Computed band gap, Debye temperature and effective hole mass for crystals of four elements

Using the unnamed code, the band gap, Debye temperature and effective hole mass were calculated at the PBEsol level for 12 crystals of four elements, and the values are summarised in the following table.

| crystal | band gap (eV) | elastic Debye temperature (K) | hole mass (mₑ) |
|---|---|---|---|
| Mg2ZnCd3Te6 (P31m) | 1.23 | 171 | 0.27 |
| MgZnCd2Te4 (Amm2) | 0.96 | 177 | 0.20 |
| ZnCd3Te2Se2 (Cmm2) | 0.48 | 184 | 0.14 |
| BeCd5Se3S3 (P3m1) | 0.59 | 214 | 0.29 |
| Ba2ZnAsN (P2_1/m) | 0.59 | 234 | 0.27 |
| PtSn3SeS7 (R3m) | 0.70 | 268 | 0.87 |
| TiSnPb2O6 (Fm-3m) | 2.57 | 331 | 0.53 |
| Cd2SiGeP4 (I-4) | 1.25 | 356 | 0.23 |
| LaSc2GaO6 (R3) | 4.36 | 521 | 1.76 |
| Mg2GeSnN4 (Pc) | 1.78 | 543 | 0.51 |
| YSc2Ga2N5 (R-3m) | 0.89 | 587 | 0.63 |
| Sc3AlBN5 (Cm) | 0.71 | 751 | 0.61 |

In general, the Debye temperature tends to be higher where the effective hole mass is larger. The comparison of PtSn3SeS7 with Mg2GeSnN4 runs counter to this trend. Although PtSn3SeS7 has the larger effective hole mass of the two (0.87 mₑ against 0.51 mₑ), its Debye temperature is lower (268 K against 543 K). A further exception is BeCd5Se3S3: its effective hole mass of 0.29 mₑ is larger than that of Cd2SiGeP4 (0.23 mₑ), yet its Debye temperature, 214 K, is lower than the 356 K found for Cd2SiGeP4. Of the crystals considered, Sc3AlBN5 has the highest Debye temperature, at 751 K, whereas Mg2ZnCd3Te6, at 171 K, has the lowest. Of the crystals in the table, 3 contain scandium. Their mean Debye temperature is 620 K, whereas the remaining crystals average 275 K.